## Calculated formation energy, mean nearest-neighbour distance and band gap of crystals that contain sulfur

Here we summarize PBEsol calculations in VASP 6.6.1 of the formation energy, mean nearest-neighbour distance and band gap for 11 crystals that contain sulfur. The mean atomic mass is included for reference and follows from the formula, not from any calculation.

```json
[
  {"crystal": "Ag2H2SO", "structure": "Pm", "formation energy (eV/atom)": -0.268, "mean nearest-neighbour distance (Å)": 1.544, "band gap (eV)": 0.000, "mean atomic mass (u)": 44.30},
  {"crystal": "Na6S5O", "structure": "P3", "formation energy (eV/atom)": -0.892, "mean nearest-neighbour distance (Å)": 2.260, "band gap (eV)": 0.934, "mean atomic mass (u)": 26.19},
  {"crystal": "AlGaTeS2", "structure": "Imm2", "formation energy (eV/atom)": -0.711, "mean nearest-neighbour distance (Å)": 2.342, "band gap (eV)": 1.919, "mean atomic mass (u)": 57.69},
  {"crystal": "InCuSeS", "structure": "P1", "formation energy (eV/atom)": -0.429, "mean nearest-neighbour distance (Å)": 2.356, "band gap (eV)": 0.000, "mean atomic mass (u)": 72.35},
  {"crystal": "AlAuHg2S4", "structure": "I-42m", "formation energy (eV/atom)": -0.384, "mean nearest-neighbour distance (Å)": 2.370, "band gap (eV)": 0.000, "mean atomic mass (u)": 94.17},
  {"crystal": "HfTiS4", "structure": "Cmmm", "formation energy (eV/atom)": -1.342, "mean nearest-neighbour distance (Å)": 2.421, "band gap (eV)": 0.000, "mean atomic mass (u)": 59.10},
  {"crystal": "Pt3Se4S2", "structure": "R3", "formation energy (eV/atom)": -0.409, "mean nearest-neighbour distance (Å)": 2.451, "band gap (eV)": 0.000, "mean atomic mass (u)": 107.25},
  {"crystal": "KGaTeS", "structure": "R3m", "formation energy (eV/atom)": -0.637, "mean nearest-neighbour distance (Å)": 2.482, "band gap (eV)": 0.651, "mean atomic mass (u)": 67.12},
  {"crystal": "Cd3Hg2Se3S2", "structure": "R3m", "formation energy (eV/atom)": -0.414, "mean nearest-neighbour distance (Å)": 2.577, "band gap (eV)": 0.000, "mean atomic mass (u)": 103.94},
  {"crystal": "Mg3Cd3Se2S4", "structure": "Cm", "formation energy (eV/atom)": -0.940, "mean nearest-neighbour distance (Å)": 2.643, "band gap (eV)": 0.509, "mean atomic mass (u)": 58.03},
  {"crystal": "Pb6TeS5", "structure": "P3m1", "formation energy (eV/atom)": -0.379, "mean nearest-neighbour distance (Å)": 2.903, "band gap (eV)": 0.667, "mean atomic mass (u)": 127.59}
]
```

- The mean nearest-neighbour distance and the mean atomic mass tend to move in the same direction here, so crystals with a larger mean nearest-neighbour distance generally have a higher mean atomic mass.
- Compare Mg3Cd3Se2S4 and AlAuHg2S4. The mean nearest-neighbour distance is larger for Mg3Cd3Se2S4 (2.643 Å against 2.370 Å), but the mean atomic mass of Mg3Cd3Se2S4 is lower (58.03 u against 94.17 u), contrary to the trend.
- The crystals HfTiS4 and Pt3Se4S2 have nearly the same mean nearest-neighbour distance, 2.421 Å and 2.451 Å, but clearly different values of mean atomic mass, 59.10 u and 107.25 u.
- The mean nearest-neighbour distance is largest for Pb6TeS5, with 2.903 Å, and smallest for Ag2H2SO, with 1.544 Å.